For this numerical experiment the mean nearest-neighbour distance, formation energy and density of 12 crystals of space group P3m1 were calculated with PBEsol, using SIESTA, and the results are collected in the following table.

```
crystal	mean nearest-neighbour distance (Å)	formation energy (eV/atom)	density (g/cm³)
TiAlCN	2.0053	-0.929	3.802
Al3Ga3PN5	1.9684	-0.965	4.404
Li6Ga5Cd	2.6711	-0.353	4.575
Li6In5Cd	2.8672	-0.326	5.239
Ga2SbAs	2.5219	-0.183	5.363
InAgSO	2.3022	-0.547	5.777
AgHgI2	2.8716	-0.170	6.060
GaInN2	2.0063	-0.372	6.462
CdHgTeS	2.6155	-0.323	6.512
In2Cu2Bi	2.7407	0.171	8.952
In2Ni2Bi	2.6647	0.027	9.692
InNi2Au2Pd2Ge	2.5907	0.091	12.375
```

A general tendency emerges from the data, in that a higher formation energy is usually found in crystals with a larger mean nearest-neighbour distance. An exception to the trend appears when Li6In5Cd is compared with InNi2Au2Pd2Ge. The mean nearest-neighbour distance of Li6In5Cd, 2.8672 Å, is larger than that of InNi2Au2Pd2Ge, 2.5907 Å, and still its formation energy is lower, −0.326 eV/atom against 0.091 eV/atom. In the results for Li6Ga5Cd and Ga2SbAs, the expected ordering is broken once more, as the formation energy of Li6Ga5Cd, −0.353 eV/atom, is lower than the −0.183 eV/atom of Ga2SbAs, even though Li6Ga5Cd has the larger mean nearest-neighbour distance, with 2.6711 Å compared with 2.5219 Å. A close match in mean nearest-neighbour distance between TiAlCN and GaInN2, 2.0053 Å compared with 2.0063 Å, does not carry over to the formation energy, which is −0.929 eV/atom for the former and −0.372 eV/atom for the latter.